The table below lists the bulk modulus and Young's modulus of 12 crystals that contain silver, calculated with r2SCAN in GPAW. Note on the mean atomic mass: it follows from the composition and is not an output of the calculations. Whether each of these crystals can be made is not something this type of calculation can establish, and some exist only on paper.

```
crystal        structure  bulk modulus (GPa)  Young's modulus (GPa)  mean atomic mass (u)
AgGaS2             I-42d                69.6                   52.1                    60
NaAl2AgSe4           I-4                46.4                   36.7                    63
NaGa2AgSe4           I-4                45.4                   34.1                    73
InTlAg2S4            I-4                56.7                   36.8                    83
AgBr           rock salt                45.8                   28.3                    94
TlAgS2             I-42d                54.4                   34.9                    94
Nb3Ag              Fm-3m               169.5                   96.6                    97
GaAgHg2Se2S2        Fmm2                57.7                   42.3                   100
NbAg3              Fm-3m               140.8                   96.6                   104
InAgTeSe      I2_12_12_1                45.0                   37.7                   107
CdAg           CsCl type                89.3                   52.2                   110
AgAu3         Cu3Au type               140.5                   70.4                   175
```

The Young's modulus and the bulk modulus broadly move together: crystals with a higher Young's modulus mostly show a higher bulk modulus. The tendency does not hold for InAgTeSe and TlAgS2. The Young's modulus is 37.7 GPa for InAgTeSe and 34.9 GPa for TlAgS2, while the bulk modulus is 45.0 GPa and 54.4 GPa respectively, so the bulk modulus of InAgTeSe is lower. The mean Young's modulus is 37.7 GPa among the 4 crystals that contain selenium and 58.5 GPa among the rest.